For 20 crystals of space group Cm that contain sulfur, the band gaps given below were obtained from PBE calculations performed with GPAW 26.7.0. The structures entering these calculations had been optimized with PBEsol. The mean atomic mass was obtained from the formula and not from the calculations.

| crystal | band gap (eV) | mean atomic mass (u) |
|---|---|---|
| Cd3Se2S | 0.73 | 88 |
| Ge2TeS | 0.47 | 76 |
| Zn4Be2Se3S3 | 2.28 | 51 |
| HfSnSe2S2 | 0.00 | 87 |
| CoNiSnS4 | 0.00 | 52 |
| Pt6Te5S | 0.00 | 153 |
| Cd6Te4SeS | 0.62 | 108 |
| Cd6Te3SeS2 | 0.54 | 100 |
| Zn5HgTe5S | 0.56 | 100 |
| PtWTe2S2 | 0.00 | 116 |
| Zn2Cd3Se2S3 | 1.09 | 72 |
| GeSnSb4S8 | 0.00 | 67 |
| CoNiPbS4 | 0.00 | 65 |
| Cd3HgTe2SeS | 0.22 | 113 |
| Zn5SeS4 | 1.95 | 53 |
| MgCdS2 | 2.14 | 50 |
| TiSeS | 0.00 | 53 |
| CoNiGeS4 | 0.00 | 45 |
| Zn4Te2SeS | 0.47 | 78 |
| Cs6ZnSnS6 | 2.01 | 84 |

The 6 crystals that contain zinc have a mean band gap of 1.39 eV, compared with 0.34 eV for the remainder. In the present data, the band gap gives no reliable indication of the mean atomic mass.